The defect formation energy and maximum gap near the Fermi level below were calculated for 9 potassium interstitials with PBEsol, using VASP.

```
crystal,crystal structure,defect,defect formation energy (eV),max. gap near the Fermi level (eV)
K2Sn2O3,I2_13,"K interstitial, cell of 29 atoms",2.9,1.11
K4Br3Cl,Im-3m,"K interstitial, cell of 33 atoms",2.8,4.00
K4NaCl5,I4/m,"K interstitial, cell of 31 atoms",1.9,4.98
K2S,antifluorite,"K interstitial, cell of 25 atoms",1.2,2.19
K4Br2O,I4/mmm,"K interstitial, cell of 36 atoms",1.1,0.87
K4ZnAs2,R-3m,"K interstitial, cell of 29 atoms",0.6,0.67
KLiTa2O6,R3,"K interstitial, cell of 31 atoms",-0.3,2.43
Ta2O5,Cmmm,"K interstitial, cell of 29 atoms",-1.3,2.22
KAuCl4,P2_1/c,"K interstitial, cell of 25 atoms",-2.4,2.16
```

In this table, defect formation energy and maximum gap near the Fermi level show no clear relation. The maximum gap near the Fermi level averages 3.71 eV among the 3 crystals that contain chlorine and 1.58 eV among the rest. Each defect is neutral, and its energy counts atoms as exchanged with the pure elements.